# Table of Young's modulus and volume per atom for crystals that contain carbon

For 16 crystals that contain carbon I computed the Young's modulus and volume per atom using PET-OMAD-S as implemented in UPET. The values are collected below.

\begin{tabular}{lrrr}
\hline
crystal & structure & Young's modulus (GPa) & volume per atom (Å³) \\
\hline
Si4GeSn2PbC4 & Cm & 74.97 & 16.9 \\
ZrSiCN & P4/mmm & 333.71 & 11.0 \\
Ta2CS & R-3m & 183.54 & 13.4 \\
Hf2TaNbC4 & Imm2 & 405.63 & 11.5 \\
Ti3TaNb2C6 & P2/m & 392.26 & 10.5 \\
NbC & rock salt & 343.73 & 11.0 \\
HfTa2Nb2C5 & P-1 & 390.75 & 11.2 \\
Hf6CN3 & Pm & 275.42 & 13.8 \\
SnC & wurtzite & 190.95 & 15.9 \\
TiNbC2 & P-6m2 & 211.38 & 12.5 \\
SrB2C2 & I4/mcm & 228.35 & 11.6 \\
Ta2NbMoC2 & P3m1 & 252.45 & 13.3 \\
Hf2SiC & P4/mmm & 212.71 & 15.5 \\
V3Al2WC2 & P3m1 & 290.26 & 12.1 \\
Si9SnC2 & Cm & 67.36 & 16.7 \\
TaVCN & P31m & 449.98 & 9.8 \\
\hline
\end{tabular}

I see the Young's modulus and the volume per atom moving in opposite directions in most cases: a crystal with a higher Young's modulus usually has a smaller volume per atom. An exception I find is Hf6CN3, whose Young's modulus (275.42 GPa) is higher than that of TiNbC2 (211.38 GPa) while its volume per atom (13.8 Å³) is larger than that of TiNbC2 (12.5 Å³). A further exception appears when I compare Hf2TaNbC4 with ZrSiCN. Hf2TaNbC4 has the higher Young's modulus of the two, 405.63 GPa against 333.71 GPa, yet the volume per atom of Hf2TaNbC4 is larger, with 11.5 Å³ against 11.0 Å³ for ZrSiCN. The Young's modulus hardly differs between TiNbC2 (211.38 GPa) and Hf2SiC (212.71 GPa), while the volume per atom does, 12.5 Å³ against 15.5 Å³. For the 3 entries that contain tin, the mean Young's modulus comes to 111.09 GPa, compared with 305.40 GPa for all others. Keep in mind that calculations of this kind do not establish that the crystals can be made. Some exist only on paper.